For 17 point defects in crystals that contain sulfur, maximum shift of a host atom and defect formation energy were calculated with PET-OMat-S using UPET. The results are given below.

```
crystal     crystal structure                                                                     defect  max. shift of a host atom (Å)  defect formation energy (eV)
In2Co3S2                 R-3m                                        In-on-Co antisite, cell of 28 atoms                           0.44                         2.126
Pb4TeS3                  Amm2                                               Te vacancy, cell of 31 atoms                           0.43                         1.912
Zr3Te2S                   R32                                          Zr interstitial, cell of 25 atoms                           1.33                         3.547
CdZnS2                    R3m                                               Zn vacancy, cell of 27 atoms                           0.16                         4.084
Na2PS3                   C2/m                                           P interstitial, cell of 37 atoms                           0.21                         3.304
Cd4Hg2SeS5               P3m1                                          Ne interstitial, cell of 37 atoms                           0.20                         0.860
Rb4VS4                  P-43m                                           S interstitial, cell of 37 atoms                           1.21                         0.204
Zn4TeSe2S               I-42m                                               Se vacancy, cell of 31 atoms                           0.99                         3.225
Cd2SeS                  P-4m2  S-on-Se antisite, +3% biaxial strain in the (001) plane, cell of 32 atoms                           0.09                        −0.030
Na6S2ClO8F              Fm-3m                                          Na interstitial, cell of 37 atoms                           0.62                         0.524
Cd3SeS2                  P3m1                                          Ne interstitial, cell of 55 atoms                           0.15                         1.177
Tl3AsSe2S                  Cm                                         S-on-Se antisite, cell of 28 atoms                           0.09                         0.010
Cd6Te2SeS3               P3m1                                  S vacancy (site 3 of 3), cell of 35 atoms                           0.80                         2.441
TiSeS                       –                                         S vacancy, sheet, cell of 35 atoms                           0.44                         1.661
Bi2SO2                  P-3m1                                               Bi vacancy, cell of 29 atoms                           0.39                         4.287
Cd5SeS4                   R3m                                           S interstitial, cell of 31 atoms                           1.49                         1.481
Cd2HgS3                 I-4m2  S-on-Hg antisite, +1% biaxial strain in the (001) plane, cell of 30 atoms                           0.36                         2.181
```

Sorting the entries by maximum shift of a host atom does not produce any clear trend in defect formation energy. The highest defect formation energy in the table belongs to the Bi vacancy in Bi2SO2 (4.287 eV), the lowest to the S-on-Se antisite in Cd2SeS (−0.030 eV). Defect energies are for neutral defects, with atoms exchanged against the pure elements.